Mean nearest-neighbour distance, density and maximum atomic spin moment of crystals that contain molybdenum

Here we look at 13 crystals that contain molybdenum. Their mean nearest-neighbour distance, density and maximum atomic spin moment were calculated with PBE, using VASP, and are given in the table. Only the mean atomic mass is not a calculated result here. It follows from the formula alone.

| crystal | structure | mean nearest-neighbour distance (Å) | density (g/cm³) | max. spin moment of an atom (μB) | mean atomic mass (u) |
|---|---|---|---|---|---|
| CrMoO6 | P4/mmm | 1.834 | 3.9 | 0.121 | 30 |
| GaMo4Se8 | F-43m | 2.465 | 6.6 | 0.205 | 83 |
| TaCo6Mo | P-6m2 | 2.485 | 11.2 | 0.393 | 79 |
| VMoSe4 | Cmmm | 2.476 | 6.1 | 0.481 | 77 |
| TiNb2Co8Mo | P-4m2 | 2.483 | 8.9 | 0.549 | 67 |
| CoMoGe | P-62m | 2.442 | 9.2 | 0.839 | 76 |
| MnMoN | Imma | 1.988 | 8.2 | 1.070 | 55 |
| Rb4MoSe4 | P-43m | 2.909 | 3.6 | 1.449 | 84 |
| MoO2 | fluorite | 2.146 | 7.0 | 1.808 | 43 |
| CoMo6Se8 | R-3 | 2.518 | 7.0 | 2.052 | 84 |
| Fe3W2MoGe2 | Pmmm | 2.648 | 11.5 | 2.266 | 97 |
| La2FeMoPb2 | P-4m2 | 2.955 | 8.8 | 2.334 | 141 |
| Au7Mo | Im-3m | 2.865 | 16.9 | 2.701 | 184 |

Looking at the maximum atomic spin moment, the two ends are Au7Mo (2.701 μB) and CrMoO6 (0.121 μB). Crystals with a higher mean atomic mass mostly also have a larger maximum atomic spin moment. One case that goes against this is GaMo4Se8 compared with MoO2. With a mean atomic mass of 83 u against 43 u, GaMo4Se8 has the higher mean atomic mass, but its maximum atomic spin moment of 0.205 μB is smaller than the 1.808 μB of MoO2. GaMo4Se8 and Rb4MoSe4 have nearly the same mean atomic mass (83 u and 84 u), but their maximum atomic spin moments are clearly different (0.205 μB and 1.449 μB). It is worth remembering that some of these crystals exist only on paper, and calculations of this kind do not show which ones can be made.